# Exercise: volumes per atom for crystals of space group P2/m

This exercise uses 12 crystals of space group P2/m. Their volumes per atom come from calculations with SevenNet-l3i5 in SevenNet. The mean atomic mass needs no calculation of the crystal. The formula is enough.

| crystal | volume per atom (Å³) | mean atomic mass (u) |
|---|---|---|
| HfSi3O8 | 9.12 | 32.6 |
| Mg4GaCuO6 | 9.90 | 27.2 |
| Mg4ZnSnO6 | 11.00 | 31.4 |
| TiNbV2O8 | 11.09 | 30.9 |
| Zr3Hf2Ti3N8 | 11.20 | 55.4 |
| TaNb3O8 | 12.26 | 49.0 |
| CoNi2RuSi8 | 13.57 | 41.8 |
| InCu7O4 | 13.76 | 52.0 |
| In4Ni7Au | 14.56 | 88.9 |
| Ge3C | 18.42 | 57.5 |
| Ni3AuSn4 | 18.83 | 106.0 |
| Ge5Sn | 25.53 | 80.3 |

Of all the crystals, Ge5Sn has the largest volume per atom. It is 25.53 Å³. At the other end stands HfSi3O8, with 9.12 Å³. The volume per atom and the mean atomic mass mostly rise together. A crystal with a larger volume per atom usually has a higher mean atomic mass. The trend fails for TiNbV2O8 and HfSi3O8. Their volume per atom values are 11.09 Å³ and 9.12 Å³. Their mean atomic mass values are 30.9 u and 32.6 u. The mean atomic mass of TiNbV2O8 is lower, although its volume per atom is larger. On average, the volume per atom is 11.19 Å³ for the crystals that contain oxygen, of which there are 6. It is 17.02 Å³ for the rest.

Keep in mind that calculations of this kind cannot tell us whether every crystal here can be made. Some are known only on paper.